This memo covers 16 crystals that contain lutetium. Their density, Poisson's ratio, Young's modulus and transverse speed of sound come from PBE calculations run in VASP and are given in the table that follows.

| crystal | density (g/cm³) | Poisson's ratio | Young's modulus (GPa) | transverse speed of sound (km/s) |
|---|---|---|---|---|
| LuTl3 (Cu3Au type) | 12.166 | 0.373 | 34.2 | 1.01 |
| LuTlTe2 (R-3m) | 7.698 | 0.245 | 48.6 | 1.59 |
| LuZnAlPd (F-43m) | 8.857 | 0.393 | 64.0 | 1.61 |
| LaLuSO2 (P3m1) | 5.722 | 0.320 | 42.5 | 1.68 |
| LuPtBi (half-Heusler) | 12.976 | 0.309 | 106.5 | 1.77 |
| CaLu2S4 (spinel) | 4.737 | 0.382 | 43.5 | 1.82 |
| LuHS (P4/nmm) | 7.942 | 0.231 | 148.3 | 2.75 |
| LuSbO4 (P2_12_12) | 7.738 | 0.321 | 160.7 | 2.80 |
| LuYO3 (R3c) | 7.329 | 0.296 | 179.5 | 3.07 |
| LuAl2 (cubic Laves) | 6.512 | 0.203 | 147.4 | 3.08 |
| LuTaO4 (Cmmm) | 8.972 | 0.293 | 230.0 | 3.15 |
| Lu2InN3 (Immm) | 10.537 | 0.236 | 271.2 | 3.23 |
| LaLuGa2O6 (P4/mmm) | 7.925 | 0.288 | 229.7 | 3.35 |
| LuN (rock salt) | 11.694 | 0.182 | 343.9 | 3.53 |
| LuYN2 (P4/mmm) | 8.600 | 0.190 | 313.7 | 3.92 |
| LuScAl2O6 (P-3m1) | 5.574 | 0.281 | 245.6 | 4.17 |

The highest Poisson's ratio in the table belongs to LuZnAlPd, and the lowest Poisson's ratio belongs to LuN. In most rows, a higher Poisson's ratio is paired with a lower Young's modulus. Treat this as a tendency, not a rule. LuSbO4 and LuTlTe2 go against this tendency. The Poisson's ratio of LuSbO4 (0.321) is higher than that of LuTlTe2 (0.245), yet its Young's modulus (160.7 GPa) is higher than the Young's modulus of LuTlTe2 (48.6 GPa). LuTaO4 and LuAl2 are a further exception. The Poisson's ratio is higher for LuTaO4 (0.293) than for LuAl2 (0.203), but the Young's modulus does not follow, since 230.0 GPa for LuTaO4 is higher than 147.4 GPa for LuAl2. Averaged over the 3 crystals that contain nitrogen, the Poisson's ratio is 0.203, compared with 0.303 for the remaining crystals.